**Crystals that contain aluminium: volume per atom, density, density of states near the Fermi level and Fermi velocity**

Calculated data: volume per atom, density, density of states near the Fermi level and Fermi velocity of 11 crystals that contain aluminium. Method: PW91. Program: GPAW.

| crystal | structure | volume per atom (Å³) | density (g/cm³) | DOS within 0.2 eV of the Fermi level (states/eV per atom) | mean Fermi velocity (×10⁵ m/s) |
|---|---|---|---|---|---|
| NbMn2Al | Heusler | 13.48 | 7.08 | 0.77 | 2.274 |
| AlNi2W | Heusler | 12.92 | 10.55 | 0.67 | 3.840 |
| LiAl2Co | Heusler | 12.65 | 3.93 | 0.56 | 5.192 |
| AlNiCu | I4mm | 12.20 | 6.77 | 0.45 | 6.593 |
| Al2Si | CdI2 type | 15.85 | 2.87 | 0.40 | 13.577 |
| AlNiAg | I4mm | 14.21 | 7.54 | 0.40 | 7.214 |
| Al2Ga | CdI2 type | 17.30 | 3.96 | 0.39 | 13.675 |
| AlCd | R-3m | 20.08 | 5.76 | 0.38 | 12.802 |
| AlNi2Ge | Heusler | 12.40 | 7.27 | 0.34 | 7.146 |
| Al2Au | antifluorite | 18.59 | 7.47 | 0.31 | 10.897 |
| AlAu2Sn | P-6m2 | 21.31 | 10.51 | 0.29 | 10.480 |

There is a tendency here. Crystals with a higher density of states near the Fermi level usually have a lower Fermi velocity. An example that breaks the trend is Al2Ga, whose density of states near the Fermi level of 0.39 states/eV per atom is higher than the 0.29 states/eV per atom of AlAu2Sn, but whose Fermi velocity of 13.675 ×10⁵ m/s is higher than the 10.480 ×10⁵ m/s of AlAu2Sn. For density of states near the Fermi level, the top value is 0.77 states/eV per atom, for NbMn2Al. The bottom value is 0.29 states/eV per atom, for AlAu2Sn.